The formation energy and minimum optical phonon frequency of 9 crystals of space group Fm-3m follow. They were calculated with UPET, using PET-MAD-S 1.6+D3(BJ).

```
crystal    formation energy (eV/atom)  min. optical phonon at Γ (cm⁻¹)
Na2TaNbS6                       -1.09                          -108.89
Rb2TaNbS6                       -1.29                           -88.13
K2TaNbS6                        -1.28                           -93.67
Cs2SiF6                         -3.48                            77.44
Cs2SnI6                         -1.34                            11.96
Cs2TaNbS6                       -1.28                           -95.46
Cs2SnF6                         -3.04                            71.34
Cs2GeH6                         -0.11                            68.37
Cs2GeF6                         -3.06                            76.13
```

The formation energy and the minimum optical phonon frequency tend to move in opposite directions. A higher formation energy usually comes with a lower minimum optical phonon frequency. An exception: Cs2GeH6 has a higher formation energy than K2TaNbS6 (-0.11 eV/atom against -1.28 eV/atom). Its minimum optical phonon frequency is higher all the same (68.37 cm⁻¹ against -93.67 cm⁻¹).

For the 3 crystals that contain fluorine, the formation energy averages -3.19 eV/atom. The remaining crystals average -1.06 eV/atom. The formation energy ranges from -3.48 eV/atom for Cs2SiF6 to -0.11 eV/atom for Cs2GeH6. Series: Na2TaNbS6 -1.09 eV/atom, K2TaNbS6 -1.28 eV/atom, Rb2TaNbS6 -1.29 eV/atom, Cs2TaNbS6 -1.28 eV/atom. One element is replaced by the next one down its group. The formation energy shows no steady trend. In this table a negative frequency stands for an imaginary one. An imaginary frequency means the structure is not stable in this form.